**Crystals of space group Pmm2 that contain antimony compared by density, formation energy and volume per atom**

The table lists the density, formation energy and volume per atom of 18 crystals of space group Pmm2 that contain antimony, calculated with PET-MAD-S 1.6 in UPET.

```json
[
  {"crystal": "In3Ag5Sb4", "density (g/cm³)": 8.0, "formation energy (eV/atom)": 0.09, "volume per atom (Å³)": 23.6},
  {"crystal": "Au6SnSb", "density (g/cm³)": 15.0, "formation energy (eV/atom)": 0.05, "volume per atom (Å³)": 19.7},
  {"crystal": "Al3BSb4", "density (g/cm³)": 4.6, "formation energy (eV/atom)": 0.33, "volume per atom (Å³)": 26.2},
  {"crystal": "Al4SbAsP2", "density (g/cm³)": 3.3, "formation energy (eV/atom)": -0.54, "volume per atom (Å³)": 23.2},
  {"crystal": "In4SbAsP2", "density (g/cm³)": 5.2, "formation energy (eV/atom)": -0.31, "volume per atom (Å³)": 28.5},
  {"crystal": "TaNb3Sb4", "density (g/cm³)": 9.2, "formation energy (eV/atom)": -0.14, "volume per atom (Å³)": 21.4},
  {"crystal": "ZnSiSbP", "density (g/cm³)": 4.5, "formation energy (eV/atom)": -0.11, "volume per atom (Å³)": 22.9},
  {"crystal": "Ga4SbAsP2", "density (g/cm³)": 4.9, "formation energy (eV/atom)": -0.38, "volume per atom (Å³)": 22.9},
  {"crystal": "Al2In2Sb3P", "density (g/cm³)": 4.8, "formation energy (eV/atom)": -0.28, "volume per atom (Å³)": 29.5},
  {"crystal": "B4SbAsP2", "density (g/cm³)": 4.6, "formation energy (eV/atom)": -0.11, "volume per atom (Å³)": 13.6},
  {"crystal": "GaSbAsP", "density (g/cm³)": 4.7, "formation energy (eV/atom)": 0.15, "volume per atom (Å³)": 26.3},
  {"crystal": "In4SbAsN2", "density (g/cm³)": 6.3, "formation energy (eV/atom)": 0.05, "volume per atom (Å³)": 22.5},
  {"crystal": "AlGaSbN", "density (g/cm³)": 5.3, "formation energy (eV/atom)": -0.23, "volume per atom (Å³)": 18.2},
  {"crystal": "AlGa3Sb3P", "density (g/cm³)": 4.9, "formation energy (eV/atom)": -0.29, "volume per atom (Å³)": 26.6},
  {"crystal": "Al3GaBiSb3", "density (g/cm³)": 5.0, "formation energy (eV/atom)": -0.18, "volume per atom (Å³)": 30.1},
  {"crystal": "Ga4BiSb3", "density (g/cm³)": 6.0, "formation energy (eV/atom)": -0.18, "volume per atom (Å³)": 29.7},
  {"crystal": "YAl3Sb4", "density (g/cm³)": 4.5, "formation energy (eV/atom)": -0.19, "volume per atom (Å³)": 30.3},
  {"crystal": "AlIn3SbAs3", "density (g/cm³)": 5.2, "formation energy (eV/atom)": -0.36, "volume per atom (Å³)": 28.6}
]
```

- Compared crystal by crystal, density and volume per atom follow no recognizable pattern.
- Density equals mean atomic mass over volume per atom. In units of u and Å³, the factor 1.6605 converts the ratio to g/cm³.
- At 15.0 g/cm³, the density of Au6SnSb is the highest in the table. At 3.3 g/cm³, that of Al4SbAsP2 is the lowest.
- The values B4SbAsP2 4.6 g/cm³, Al4SbAsP2 3.3 g/cm³, Ga4SbAsP2 4.9 g/cm³, In4SbAsP2 5.2 g/cm³ show that the density is not monotonic down the group.
- In4SbAsP2 and AlGaSbN have nearly the same density (5.2 g/cm³ and 5.3 g/cm³) but clearly different volumes per atom (28.5 Å³ and 18.2 Å³).